**Calculated maximum atomic spin moment, degree of spin polarisation near the Fermi level and minimum optical phonon frequency of crystals that contain platinum**

For 9 crystals that contain platinum I calculated the maximum atomic spin moment, degree of spin polarisation near the Fermi level and minimum optical phonon frequency with r2SCAN, using the unnamed code, and the following table sets out the results.

| crystal | structure | max. spin moment of an atom (μB) | degree of spin polarisation (%) | min. optical phonon at Γ (cm⁻¹) |
|---|---|---|---|---|
| Fe2PtSn | F-43m | 3.141 | 22.2 | 147.55 |
| MnPtSn | half-Heusler | 4.083 | 22.7 | 157.12 |
| MnFe2Pt5 | I4/mmm | 4.077 | 28.4 | 64.75 |
| FePt2 | I4/mmm | 3.334 | 42.2 | 82.40 |
| V2Zn5Pt | C222 | 2.022 | 43.5 | 24.09 |
| NiPt3 | Cu3Au type | 1.049 | 47.6 | 116.55 |
| CoPt | P4/mmm | 2.202 | 60.7 | 155.39 |
| Ti2VPt | Heusler | 1.553 | 67.8 | 183.15 |
| Co3Pt | Cu3Au type | 2.080 | 73.7 | 124.46 |

Of the crystals in the table, Ti2VPt has the highest minimum optical phonon frequency (183.15 cm⁻¹) and V2Zn5Pt the lowest (24.09 cm⁻¹). In this set, the minimum optical phonon frequency and the degree of spin polarisation near the Fermi level appear to vary independently of each other. I would single out MnPtSn and CoPt: close in minimum optical phonon frequency (157.12 cm⁻¹, 155.39 cm⁻¹), clearly apart in degree of spin polarisation near the Fermi level (22.7 %, 60.7 %).